Crystals that contain zinc: band gap, effective electron mass and effective hole mass

The table lists the band gap, effective electron mass and effective hole mass of 9 crystals that contain zinc, as calculated with WC in GPAW.

| crystal | structure | band gap (eV) | electron mass (mₑ) | hole mass (mₑ) |
|---|---|---|---|---|
| HfZn2GeO6 | R3 | 2.988 | 0.30 | 3.52 |
| ZnAl2S4 | spinel | 2.367 | 0.42 | 0.60 |
| CdZnS2 | P6_3mc | 1.254 | 0.14 | 0.37 |
| ZnSiP2 | I-42d | 1.169 | 0.34 | 0.26 |
| Zn2TeSe | Pmc2_1 | 1.035 | 0.09 | 0.23 |
| MgZnCdTe3 | P3m1 | 0.952 | 0.09 | 0.23 |
| MgZnCdSe3 | P3m1 | 0.949 | 0.10 | 0.28 |
| ZnSnP2 | I-42d | 0.778 | 0.07 | 0.14 |
| ZnO | zinc blende | 0.597 | 0.12 | 0.34 |

The band gap is mostly larger where the effective electron mass is larger. An exception is formed by ZnO and Zn2TeSe: the effective electron mass of ZnO (0.12 mₑ) is larger than that of Zn2TeSe (0.09 mₑ), yet its band gap (0.597 eV) is smaller than that of Zn2TeSe (1.035 eV). Of all entries, the band gap is largest for HfZn2GeO6 (2.988 eV) and smallest for ZnO (0.597 eV).